We ran r2SCAN+D3(BJ) in VASP 6.6.1 on 10 crystals that contain antimony. What came out is the densities of states near the Fermi level you see in the table. Before these runs, the structures had already been relaxed, using PBE. The mean atomic mass is here for reference. It's fixed by the formula, not computed.

```
crystal             DOS within 0.2 eV of the Fermi level (states/eV per atom)  mean atomic mass (u)
SrDyPbSbO6 (F-43m)                                                        0.7                    68
AlIn3Sb3As (Pmmm)                                                         0.5                   101
AlInSbN (Pmm2)                                                            0.3                    69
AlGaSbN (Pmm2)                                                            0.3                    58
Ca2CuSbO4 (P4/mmm)                                                        0.2                    41
InBSb2 (R3m)                                                              0.2                    92
AlBSbAs (R3m)                                                             0.2                    59
GaInSbP (P3m1)                                                            0.1                    84
ZnSnSbP (Pmm2)                                                            0.1                    84
AlInSbP (P3m1)                                                            0.0                    74
```

Sort by the mean atomic mass and look at the density of states near the Fermi level. It jumps around. No clear relation. Split the table. The 3 crystals that contain phosphorus have a mean density of states near the Fermi level of 0.1 states/eV per atom. The others have 0.3 states/eV per atom. Which crystal has the highest density of states near the Fermi level? That's SrDyPbSbO6, at 0.7 states/eV per atom. The lowest belongs to AlInSbP, at 0.0 states/eV per atom.